The following table contains calculated values: the minimum direct gap and mean nearest-neighbour distance of 9 films with (100) faces, obtained with PBEsol in VASP 6.6.1.

| crystal | crystal structure | film | minimum direct gap (eV) | mean nearest-neighbour distance (Å) |
|---|---|---|---|---|
| Sr2MgWO6(100) | I4/m | 5.6 Å | 2.749 | 1.951 |
| CaLi2SiO4(100) | I-42m | 7.6 Å | 3.712 | 1.789 |
| InAlN2(100) | Pmn2_1 | 6.6 Å | 1.302 | 1.898 |
| MgTa2O6(100) | P4_2/mnm | 9.5 Å | 3.268 | 1.921 |
| Ga5As4P(100) | Imm2 | 7.9 Å | 0.965 | 2.395 |
| ZrO2(100) | – | 8 Å, O at the surface | 3.584 | 2.021 |
| In2BSb3(100) | Imm2 | 4.2 Å | 1.096 | 2.412 |
| Ga5Sb4As(100) | I-4 | 14.3 Å | 0.787 | 2.592 |
| RbPC2N2(100) | – | 9 Å, P at the surface | 2.850 | 1.561 |

As the mean nearest-neighbour distance increases, the minimum direct gap mostly decreases. Not every pair follows this pattern. For ZrO2(100) the mean nearest-neighbour distance is 2.021 Å and for InAlN2(100) it is 1.898 Å, so ZrO2(100) has the larger mean nearest-neighbour distance, yet the minimum direct gap of ZrO2(100), 3.584 eV, is larger than the 1.302 eV of InAlN2(100). The largest mean nearest-neighbour distance is found for Ga5Sb4As(100) and the smallest for RbPC2N2(100).